**Computed values for point defects in crystals that contain oxygen: maximum atomic spin moment and gap between filled and empty levels**

Here we have 10 point defects in crystals that contain oxygen. For each one the table gives the maximum atomic spin moment and gap between filled and empty levels. These are calculated values, from HISS runs in the unnamed plane-wave code. The crystal structures were relaxed beforehand, with HSE06.

\begin{tabular}{lrrrr}
\hline
crystal & crystal structure & defect & max. spin moment of an atom (μB) & gap between filled and empty levels (eV) \\
\hline
Ca2SnO4 & Pbam & V-doped, cell of 28 atoms & 0.86 & 4.8 \\
BaMoO4 & I4\_1/a & Ti-doped, cell of 24 atoms & 0.81 & 3.3 \\
Y2Si2O7 & P2\_1/m & Fe-doped, cell of 44 atoms & 3.16 & 3.3 \\
AuPO4 & C2/c & Ge-doped, cell of 36 atoms & 0.66 & 2.8 \\
Si2N2O & Cmc2\_1 & far pair of Nb dopants, cell of 40 atoms & 0.50 & 2.8 \\
NbAlO4 & C2/m & Cd-doped, cell of 36 atoms & 0.75 & 2.7 \\
SrAl4O7 & C2/c & P-doped, cell of 24 atoms & 0.42 & 2.5 \\
Ba2LaNbO6 & C2/m & P-doped, cell of 40 atoms & 0.53 & 1.9 \\
BaSc2Se4O12 & P-1 & Ga-doped, cell of 38 atoms & 0.23 & 1.7 \\
HfO2 & Pca2\_1 & 6.25\% H & 0.09 & 1.3 \\
\hline
\end{tabular}

There is a trend here. As the maximum atomic spin moment goes up, the gap between filled and empty levels tends to go up too. Expect some exceptions. Not every pair follows the trend. For Cd-doped NbAlO4 the maximum atomic spin moment is 0.75 μB and the gap between filled and empty levels is 2.7 eV. For Si2N2O (far pair of Nb dopants) they are 0.50 μB and 2.8 eV. So Cd-doped NbAlO4 has the larger maximum atomic spin moment, but its gap between filled and empty levels is smaller. Start with the extremes. Fe-doped Y2Si2O7 has the largest maximum atomic spin moment in the table, at 3.16 μB. HfO2 with 6.25% H has the smallest, at 0.09 μB.